We calculated the density and volume per atom of 12 crystals of two elements with r2SCAN, using VASP, and collected the results in this table. The mean atomic mass column comes straight from the chemical formula, not from the calculations.

| crystal | structure | density (g/cm³) | volume per atom (Å³) | mean atomic mass (u) |
|---|---|---|---|---|
| Ta3Si | P4_2/n | 14.100 | 16.81 | 142.73 |
| Hg2S | P6/mmm | 9.950 | 24.10 | 144.41 |
| CaPb3 | Cu3Au type | 9.223 | 29.78 | 165.42 |
| HfAs3 | Pm-3n | 9.010 | 18.58 | 100.81 |
| HgTe | zinc blende | 7.658 | 35.58 | 164.09 |
| InSb | P4/mmm | 6.792 | 28.92 | 118.29 |
| TiTe2 | rutile | 5.856 | 28.64 | 101.02 |
| TiCo | zinc blende | 4.846 | 18.30 | 53.40 |
| Al3Ag | Cu3Au type | 4.780 | 16.40 | 47.20 |
| InP3 | R-3m | 4.227 | 20.40 | 51.94 |
| Al2Cu | P4/mmm | 4.096 | 15.88 | 39.17 |
| MgO | P6_3mc | 2.836 | 11.80 | 20.15 |

At 35.58 Å³, the volume per atom of HgTe is the largest volume per atom here. The smallest volume per atom is that of MgO, at 11.80 Å³. The mean atomic mass and the volume per atom mostly move together, so a higher mean atomic mass usually means a larger volume per atom. Compare Ta3Si with InP3. Although the mean atomic mass of Ta3Si is higher (142.73 u against 51.94 u), its volume per atom is smaller, at 16.81 Å³ against 20.40 Å³. HfAs3 and TiTe2 have nearly the same mean atomic mass (100.81 u and 101.02 u), but clearly different values of volume per atom: 18.58 Å³ and 28.64 Å³.